We look at 8 crystals of space group P-4m2 that contain arsenic in this table. The columns hold the minimum optical phonon frequency, lattice parameter a, maximum zone-centre phonon frequency without LO shift and band gap. Every value was calculated with CP2K using LDA.

| crystal | min. optical phonon at Γ (cm⁻¹) | a (Å) | max. phonon at Γ, no LO shift (cm⁻¹) | band gap (eV) |
|---|---|---|---|---|
| AlGa2AsN4 | -172 | 3.19 | 688 | 0.00 |
| Ga3AlAs4 | 62 | 3.98 | 385 | 0.77 |
| GaAl3As4 | 70 | 3.98 | 395 | 1.48 |
| GaInAsP | 48 | 4.04 | 349 | 0.32 |
| Al3InAs4 | 57 | 4.05 | 382 | 1.29 |
| AlSbAs2 | 39 | 4.09 | 323 | 0.00 |
| GaInAs2 | 56 | 4.12 | 245 | 0.00 |
| Ga2SbAs | 56 | 4.14 | 245 | 0.00 |

Compare two groups. Group one: the 5 crystals that contain aluminium, with a mean band gap of 0.71 eV. Group two: the rest, with 0.11 eV. The band gap and the minimum optical phonon frequency tend to rise together in this table. A crystal with a larger band gap will most often have a higher minimum optical phonon frequency. A few may break the pattern. Not every pair follows the trend. For GaInAsP the band gap is 0.32 eV and the minimum optical phonon frequency is 48 cm⁻¹. For GaInAs2 they are 0.00 eV and 56 cm⁻¹. So GaInAsP has the larger band gap, but its minimum optical phonon frequency is lower.

If a phonon frequency here is negative, treat it as imaginary. Imaginary frequencies show that the structure cannot stay stable in the form given.